**Results: longitudinal speed of sound, Poisson's ratio, mean nearest-neighbour distance and Young's modulus of crystals that contain silicon**

All 10 crystals that contain silicon in the table were calculated in SevenNet with SevenNet-0, and the longitudinal speed of sound, Poisson's ratio, mean nearest-neighbour distance and Young's modulus given are the resulting values.

| crystal | structure | longitudinal speed of sound (km/s) | Poisson's ratio | mean nearest-neighbour distance (Å) | Young's modulus (GPa) |
|---|---|---|---|---|---|
| SiO2 | Pna2_1 | 5.5 | -0.04 | 1.62 | 64.30 |
| TiSiO4 | I4_1md | 10.1 | 0.28 | 1.80 | 330.25 |
| Hf2Nb2SiN5 | Immm | 5.5 | 0.28 | 2.12 | 234.15 |
| SiGeSn2O8 | Immm | 7.7 | 0.29 | 1.88 | 275.18 |
| SiSn3O8 | R-3 | 7.3 | 0.29 | 1.92 | 271.59 |
| YTaSi2O8 | I-4m2 | 7.5 | 0.32 | 1.73 | 219.33 |
| W2MoSi5Ge | Cm | 5.6 | 0.37 | 2.62 | 161.94 |
| V5CrSi2 | P-4m2 | 6.8 | 0.37 | 2.38 | 155.02 |
| Nb8Ni2SiSn | P422 | 5.4 | 0.41 | 2.59 | 100.53 |
| Co2PtSi6 | P-3m1 | 5.5 | 0.44 | 2.30 | 57.22 |

Broadly speaking, crystals whose mean nearest-neighbour distance is larger mostly have a higher Poisson's ratio too. One exception is Hf2Nb2SiN5 against YTaSi2O8: Hf2Nb2SiN5 has the larger mean nearest-neighbour distance (2.12 Å against 1.73 Å), yet its Poisson's ratio is lower, at 0.28 compared with 0.32. W2MoSi5Ge has the largest mean nearest-neighbour distance in the table, at 2.62 Å, while SiO2 has the smallest mean nearest-neighbour distance, at 1.62 Å.